For 9 crystals of three elements, the density and maximum zone-centre phonon frequency without LO shift have been calculated with MACE-MPA-0+D3(BJ), using MACE. The results are collected in the table below. The mean atomic mass is included for reference. It is obtained from the formula and does not depend on the calculations.

| crystal | structure | density (g/cm³) | mean atomic mass (u) | max. phonon at Γ, no LO shift (cm⁻¹) |
|---|---|---|---|---|
| SnSiO4 | Ima2 | 2.47 | 35 | 1058.01 |
| NbCuO3 | R3c | 5.96 | 41 | 759.82 |
| Zr3GeO8 | C2/m | 5.39 | 40 | 753.97 |
| YAlO3 | R3m | 4.46 | 33 | 736.76 |
| SnTeO4 | Cmmm | 6.34 | 52 | 606.28 |
| La5ScO9 | P3m1 | 6.39 | 59 | 590.05 |
| Ca3SiSe | Imma | 2.58 | 45 | 239.99 |
| TaNb3Sb4 | Pmm2 | 9.43 | 118 | 235.40 |
| Bi2Sb4Te9 | Cm | 7.02 | 137 | 171.19 |

On the whole, mean atomic mass and maximum zone-centre phonon frequency without LO shift move in opposite directions across the table, although individual crystals depart from this. The comparison of NbCuO3 with YAlO3 runs against this tendency. Although the mean atomic mass of NbCuO3 is higher, at 41 u compared with 33 u, its maximum zone-centre phonon frequency without LO shift of 759.82 cm⁻¹ is higher than the 736.76 cm⁻¹ of YAlO3.